### Films with (010) faces: surface energy and work function

This table gives surface energy and work function for 9 films with (010) faces. They were computed in VASP at the PBEsol level.

| crystal | crystal structure | film | surface energy (J/m²) | work function (eV) |
|---|---|---|---|---|
| MgZn3O4(010) | Amm2 | 3.9 Å | 2.866 | 5.626 |
| W2Mo3(010) | Fmmm | 6.7 Å | 3.392 | 4.883 |
| Al3NiRu2(010) | Cmmm | 12.3 Å | 2.486 | 4.865 |
| TaW2Mo(010) | Cmm2 | 11.3 Å | 3.233 | 4.813 |
| VPt2(010) | Immm | 5.7 Å | 3.047 | 4.751 |
| NiAsP(010) | Pca2_1 | 5.6 Å | 0.903 | 4.624 |
| In2Au3Sb(010) | C2/m | 10.5 Å | 0.371 | 4.270 |
| AuSn2Sb2(010) | Aea2 | 13.1 Å | 0.334 | 4.231 |
| Ta2NbC3(010) | Immm | 4.4 Å | 1.925 | 3.417 |

The work function and the surface energy tend to rise together: a larger work function usually goes with a higher surface energy. The tendency does not hold for MgZn3O4(010) and TaW2Mo(010). Although the work function of MgZn3O4(010), 5.626 eV, is larger than that of TaW2Mo(010), 4.813 eV, its surface energy of 2.866 J/m² is lower than the 3.233 J/m² of TaW2Mo(010). The work function is largest for MgZn3O4(010) (5.626 eV) and smallest for Ta2NbC3(010) (3.417 eV).